Calculated density and volume per atom of crystals that contain lead

This page collects calculated density and volume per atom for 11 crystals that contain lead. The calculations used PBE as implemented in VASP 6.6.1. The mean atomic mass is not a calculated result. It follows from the formula.

\begin{tabular}{lrrr}
\hline
crystal & density (g/cm³) & volume per atom (Å³) & mean atomic mass (u) \\
\hline
Sr2WPb3C2 (P-4m2) & 7.7 & 27.1 & 125.59 \\
PbTe (P-6m2) & 7.8 & 35.7 & 167.40 \\
PbSe (I4\_1md) & 7.8 & 30.3 & 143.09 \\
Zn2Pb (P-3m1) & 8.4 & 22.3 & 112.65 \\
Sn2Pb (I4/mmm) & 8.4 & 29.3 & 148.21 \\
Pb2CO2 (I4/mmm) & 8.5 & 17.9 & 91.68 \\
Pb2P (P4/nmm) & 8.9 & 27.6 & 148.46 \\
Ta2PbO3 (P6/mmm) & 9.0 & 18.9 & 102.85 \\
Hf5PbO2 (Cmmm) & 9.2 & 25.4 & 141.46 \\
Tl2Pb (antifluorite) & 9.4 & 36.5 & 205.32 \\
RhPb3 (Cu3Au type) & 11.8 & 25.4 & 181.13 \\
\hline
\end{tabular}

The volume per atom is largest for Tl2Pb and smallest for Pb2CO2, with values of 36.5 Å³ and 17.9 Å³. The mean atomic mass and the volume per atom tend to rise together: where the mean atomic mass is higher, the volume per atom is usually larger. Compare RhPb3 and PbSe: the mean atomic mass of RhPb3 is higher (181.13 u against 143.09 u), while its volume per atom of 25.4 Å³ is smaller than the 30.3 Å³ of PbSe. Averaged over the 3 crystals that contain oxygen, the volume per atom is 20.7 Å³. For the rest it is 29.3 Å³.